# Point defects in crystals that contain magnesium: change in volume per atom, maximum gap near the Fermi level and distance to the site's neighbours

Below are 13 point defects in crystals that contain magnesium. The change in volume per atom, maximum gap near the Fermi level and distance to the site's neighbours in the table come from LDA calculations run in SIESTA.

```
crystal      crystal structure                                                             defect  change in volume (%)  max. gap near the Fermi level (eV)  mean distance to neighbours (Å)
Mg3Zn4O7                    Cm                                                            14.3% N                  0.70                                 1.3                             1.99
Na2MgZnAs2               P-4m2  Al-doped, −2% biaxial strain in the (001) plane, cell of 24 atoms                  0.90                                 0.6                             2.77
MgTiNi2Sb2               I-42d                                                             25% Te                  0.65                                 0.4                             2.80
MgPbSeS                    R3m                                                           14.3% Cl                 -0.47                                 0.8                             2.91
Mg5ZnO6                   P2/m                                                            8.33% N                  0.82                                 3.1                             2.10
Mg3ZnCd2Se6                 Cm                                                            16.7% P                 -1.33                                 1.2                             2.49
CaMg5Te6                    Cm                                                             10% Ga                  0.10                                 1.1                             2.82
MgZnO2                    Pmma                      25% Al, +2% biaxial strain in the (100) plane                  0.19                                 1.4                             1.90
Mg7ZnO8                   Cmmm                                                           7.14% Au                  3.21                                 1.4                             2.26
MgZn2CdS4                 Amm2                                         In-doped, cell of 32 atoms                  1.77                                 1.6                             2.61
MgO2                      Pa-3                                         Pb-doped, cell of 48 atoms                  3.94                                 2.5                             2.42
Mg3SeS2                   P3m1                                         As-doped, cell of 24 atoms                  1.70                                 2.0                             2.59
CaMg2Bi2                 P-3m1                                         Sn-doped, cell of 30 atoms                 -0.58                                 0.6                             2.97
```

Mg5ZnO6 with 8.33% N has the largest maximum gap near the Fermi level in the table at 3.1 eV, and MgTiNi2Sb2 with 25% Te the smallest maximum gap near the Fermi level at 0.4 eV. There is a tendency for the maximum gap near the Fermi level to be smaller where the distance to the site's neighbours is larger. Compare As-doped Mg3SeS2 with Mg3Zn4O7 with 14.3% N: at 2.59 Å against 1.99 Å, the distance to the site's neighbours of As-doped Mg3SeS2 is larger, while its maximum gap near the Fermi level of 2.0 eV is larger than the 1.3 eV of Mg3Zn4O7 with 14.3% N. Split the table into the 5 crystals that contain oxygen and the others: the mean maximum gap near the Fermi level is 1.9 eV for the first group and 1.0 eV for the second.